For 9 crystals of space group R-3c that contain boron, the density, band gap, volume per atom and lattice parameter c were computed with PBE using Quantum ESPRESSO, and the results are given in the table.

| crystal | density (g/cm³) | band gap (eV) | volume per atom (Å³) | c (Å) |
|---|---|---|---|---|
| TiBO3 | 3.725 | 0.0 | 9.51 | 14.9684 |
| ScBO3 | 3.360 | 4.2 | 10.26 | 15.4635 |
| FeBO3 | 4.075 | 0.0 | 9.34 | 14.7152 |
| GaBO3 | 4.785 | 3.8 | 8.92 | 14.4306 |
| LuBO3 | 6.944 | 5.5 | 11.18 | 16.1208 |
| AlBO3 | 3.487 | 5.9 | 8.17 | 13.9301 |
| Ni3B | 7.680 | 0.0 | 10.10 | 13.2924 |
| YBO3 | 5.772 | 3.4 | 8.50 | 11.9888 |
| VBO3 | 4.002 | 0.0 | 9.11 | 14.6686 |

The largest lattice parameter c belongs to LuBO3 (16.1208 Å), the smallest to YBO3 (11.9888 Å). In most cases, a crystal with a larger volume per atom than another also has the larger lattice parameter c of the two. Compared with VBO3, Ni3B has a larger volume per atom (10.10 Å³ versus 9.11 Å³) but a smaller lattice parameter c (13.2924 Å versus 14.6686 Å), contrary to the general pattern.